Below are the minimum direct gaps of 13 crystals of space group P-4m2. The values come from WC calculations done in Elk, not from measurement. We did not relax the structures with the same method: that step was done with PBEsol. Unlike the other columns, the mean atomic mass is simply worked out from the formula.

| crystal | minimum direct gap (eV) | mean atomic mass (u) |
|---|---|---|
| MgCdSe2 | 1.386 | 73.7 |
| CsLiSnN2 | 0.804 | 57.3 |
| GaAlN2 | 2.774 | 31.2 |
| GaInN2 | 0.278 | 53.1 |
| HfTiO4 | 2.416 | 48.4 |
| ScInN2 | 1.928 | 46.9 |
| Zn2TeSe | 0.870 | 84.3 |
| LaNbO4 | 2.041 | 49.3 |
| Ga2AsP | 0.988 | 61.3 |
| MgZnTe2 | 1.510 | 86.2 |
| ZnCdTe2 | 0.787 | 108.2 |
| AlInP2 | 1.320 | 50.9 |
| SiSnC2 | 2.019 | 42.7 |

The minimum direct gap ranges from 0.278 eV for GaInN2 to 2.774 eV for GaAlN2. As a rule, the mean atomic mass tends to be lower where the minimum direct gap is larger. An example that does not fit is MgZnTe2, whose minimum direct gap (1.510 eV) is larger than that of GaInN2 (0.278 eV), although its mean atomic mass (86.2 u) is higher than that of GaInN2 (53.1 u).